### Computed maximum atomic spin moments for crystals that contain strontium

Using r2SCAN in VASP, maximum atomic spin moments were calculated for 13 crystals that contain strontium, and the table gives the results. All structures come from an earlier relaxation with PBE+U, a different method. The column of mean atomic mass follows from the formula alone.

```
crystal               mean atomic mass (u)  max. spin moment of an atom (μB)
Sr3Co2O6 (R-3c)                       43.3                              0.00
NaSrV2O6 (P4/mmm)                     30.8                              0.56
Sr3Li2V4O13 (I4/mmm)                  31.3                              0.76
BaSrVO4 (Pna2_1)                      48.6                              0.91
BaSr3Ni4F16 (Cm)                      39.1                              1.76
SrLa2CoO5 (I4/mcm)                    56.0                              2.52
Sr3MnO5 (I4/mcm)                      44.2                              2.64
BaSrCo2F8 (P2_1/m)                    41.2                              2.74
Sr3CaMn2O8 (P4mm)                     38.6                              2.77
Sr4Fe3F14 (P-62m)                     37.3                              3.68
Sr3Mn2O5 (Immm)                       45.3                              3.76
Sr3LaFeO6 (R-3c)                      50.3                              4.04
SrFe2F7 (C2)                          33.2                              4.17
```

Here, knowing the maximum atomic spin moment of a crystal says little about its mean atomic mass. A mean maximum atomic spin moment of 3.96 μB belongs to the 3 crystals that contain iron. For the remaining crystals it is 1.84 μB.